# Effective electron mass and effective hole mass of crystals that contain indium

For 7 crystals that contain indium, we calculated the effective electron mass and effective hole mass with r2SCAN+rVV10, running VASP. Here is what came out. All geometries come from an earlier relaxation with PBEsol.

```
crystal	structure	electron mass (mₑ)	hole mass (mₑ)
In4AsP3	P3m1	0.064	0.17
Ga3InP4	R3m	0.168	0.26
GaInP2	P3m1	0.124	0.25
InBN2	Pmn2_1	0.327	0.59
In2Ag2GeS6	Cc	0.234	1.00
InP	zinc blende	0.078	0.17
ScInSi2O7	C2/m	0.486	2.80
```

As a rough rule here, the larger the effective hole mass, the larger the effective electron mass. The trend does not hold for In2Ag2GeS6 compared with InBN2. With 1.00 mₑ against 0.59 mₑ, In2Ag2GeS6 has the larger effective hole mass, but its effective electron mass of 0.234 mₑ is smaller than that of InBN2, which is 0.327 mₑ. The effective electron mass ranges from 0.064 mₑ for In4AsP3 up to 0.486 mₑ for ScInSi2O7.